### Band gap, density and mean nearest-neighbour distance computed for crystals of space group R-3m

This section treats 8 crystals of space group R-3m. The table gives their band gap, density and mean nearest-neighbour distance, each computed with r2SCAN+rVV10 in the unnamed plane-wave code.

| crystal | band gap (eV) | density (g/cm³) | mean nearest-neighbour distance (Å) |
|---|---|---|---|
| Nb2Cr3Mo | 0.00 | 8.34 | 2.62 |
| TaNiSi4 | 0.00 | 6.65 | 2.34 |
| Sb2TeS2 | 0.89 | 5.36 | 2.77 |
| Sc2GeTe4 | 0.84 | 5.49 | 2.89 |
| Sc2SnTe4 | 0.47 | 5.55 | 2.95 |
| Nb2Fe3Mo | 0.00 | 9.20 | 2.52 |
| Sc2PbTe4 | 0.81 | 6.12 | 2.96 |
| AlNi | 0.00 | 5.87 | 2.48 |

The series Sc2GeTe4 0.84 eV, Sc2SnTe4 0.47 eV, Sc2PbTe4 0.81 eV changes only one element, moving down its group, but the band gap follows no single direction. The table shows a general tendency for the density to drop as the band gap grows. Compare Sc2PbTe4 with Sc2SnTe4. The band gap of Sc2PbTe4 is larger (0.81 eV against 0.47 eV), while its density is higher (6.12 g/cm³ against 5.55 g/cm³).